Calculations with LDA in SIESTA 5.4.2 supply the band gaps of 8 crystals that contain oxygen, which the following table sets side by side. The atomic positions and cell shapes are relaxed beforehand with PBEsol. The formula alone fixes the mean atomic mass, so this column is not a computed result.

| crystal | band gap (eV) | mean atomic mass (u) |
|---|---|---|
| Zn2SiO4 (I-42d) | 2.9 | 32 |
| Na3TaNb2O9 (Cmmm) | 1.7 | 39 |
| Al2O3 (C2/m) | 4.6 | 20 |
| TaIrO4 (Pmn2_1) | 0.0 | 73 |
| BaHfCoO4 (I4mm) | 0.0 | 63 |
| Cd3CoO4 (Pm) | 0.0 | 58 |
| ZrTiSn2O6 (Pmm2) | 1.4 | 47 |
| BaCaRu2O6 (P4/mmm) | 0.0 | 48 |

Crystals with a higher mean atomic mass mostly have a smaller band gap.